Table of density of states near the Fermi level and work function for films that contain carbon

The table below lists the density of states near the Fermi level and work function of 15 films that contain carbon, as I calculated them with WC in SIESTA. I had relaxed the crystal structures with PBEsol before these calculations.

```
crystal           crystal structure    film  DOS within 0.2 eV of the Fermi level (states/eV per atom)  work function (eV)
HfC(001)                  rock salt   9.2 Å                                                        0.1                3.84
Zr5CN4(100)                    C2/m  18.7 Å                                                        0.3                3.15
Si3C(11-20)                     R3m   6.7 Å                                                        0.3                4.70
Ti2CN(11-20)                   R-3m   7.5 Å                                                        0.3                3.35
Zr2Ti2CN3(11-20)                R3m   7.8 Å                                                        0.4                2.73
WSiC2(11-20)                    R3m   7.7 Å                                                        0.4                4.55
Ti3CN2(001)                    Immm   9.0 Å                                                        0.5                2.74
TaNbC2(11-20)                  R-3m   7.9 Å                                                        0.5                3.79
Ta3CN2(010)                    Amm2   9.2 Å                                                        0.5                4.26
ZrWC2(11-20)                  P-6m2   7.6 Å                                                        0.5                3.07
HfTa2C3(10-10)                P-3m1   5.5 Å                                                        0.5                4.33
TiTaC2(11-20)                  R-3m   6.2 Å                                                        0.6                3.87
WMoC(11-20)                    P3m1   4.6 Å                                                        0.9                3.92
TaVC(11-20)                    P3m1   4.5 Å                                                        0.9                3.43
Co2C(100)                      Pnnm  10.8 Å                                                        0.9                4.40
```

The density of states near the Fermi level and the work function do not appear to be related in any clear way here. I split the table into the 3 crystals that contain zirconium and the others. The mean work function is 2.98 eV for the first group and 3.93 eV for the second.